# Band gaps of crystals of space group Pm-3m that contain sulfur: calculated values

The table lists the band gaps of 6 crystals of space group Pm-3m that contain sulfur, as calculated at the LDA level with Quantum ESPRESSO. The crystal structures had been relaxed beforehand with PBE. Unlike the other quantities, the mean atomic mass follows from the composition alone and was not obtained from the calculations.

```
crystal,band gap (eV),mean atomic mass (u)
Li8SeS3,2.9,19.22
Na8SeS3,2.1,29.92
K8SeS3,2.0,40.66
Ag8SeS3,0.0,86.51
Pb4SeS3,0.3,125.49
Pb4Se3S,0.2,137.22
```

- The largest band gap in the table is found for Li8SeS3 (2.9 eV), and the smallest for Ag8SeS3 (0.0 eV).
- Crystals with a larger band gap tend to have a lower mean atomic mass.
- Pb4SeS3 goes against this: its band gap is larger than that of Ag8SeS3 (0.3 eV against 0.0 eV), yet its mean atomic mass is higher (125.49 u against 86.51 u).
- Along the series Li8SeS3 2.9 eV, Na8SeS3 2.1 eV, K8SeS3 2.0 eV, obtained by replacing one element with its heavier group homologues, a steady fall in the band gap is observed.